This data set holds 11 crystals that contain aluminium with their basal-plane thermal expansion coefficient at 300 K, formation energy and heat capacity at 300 K, all calculated with PBEsol using Quantum ESPRESSO 7.5.

```
crystal   structure  basal-plane thermal expansion coefficient at 300 K (×10⁻⁶/K)  formation energy (eV/atom)  isobaric heat capacity at 300 K (J/(K·mol of atoms))
AlBPN           R3m                                                          3.42                     -0.8164                                                 15.55
Al2InN3        P3m1                                                          3.84                     -0.8991                                                 17.07
AlBSbN          R3m                                                          5.11                     -0.2307                                                 18.53
Al2PN           R3m                                                          7.40                     -0.6980                                                 19.04
YScAlN3        P3m1                                                          8.98                     -1.6290                                                 19.50
ScAlInN3       P3m1                                                          8.96                     -1.0086                                                 19.55
Al5Mo        P6_322                                                         10.84                     -0.2406                                                 22.37
SrAl2Si2      P-3m1                                                          8.69                     -0.3071                                                 22.63
AlRh      NiAs type                                                         13.24                     -0.7290                                                 23.35
Al2Cu        I4/mcm                                                         11.86                     -0.1804                                                 23.58
Al2SbP         R-3m                                                         12.20                     -0.1665                                                 23.95
```

The basal-plane thermal expansion coefficient at 300 K ranged from 3.42 ×10⁻⁶/K for AlBPN to 13.24 ×10⁻⁶/K for AlRh. Where the basal-plane thermal expansion coefficient at 300 K was larger, the heat capacity at 300 K was mostly higher too. An example that did not follow was YScAlN3 against SrAl2Si2. The basal-plane thermal expansion coefficient at 300 K was 8.98 ×10⁻⁶/K for YScAlN3 and 8.69 ×10⁻⁶/K for SrAl2Si2, yet the heat capacity at 300 K of YScAlN3 (19.50 J/(K·mol of atoms)) was lower than that of SrAl2Si2 (22.63 J/(K·mol of atoms)). The 6 crystals that contain nitrogen had a mean basal-plane thermal expansion coefficient at 300 K of 6.29 ×10⁻⁶/K, the others one of 11.37 ×10⁻⁶/K.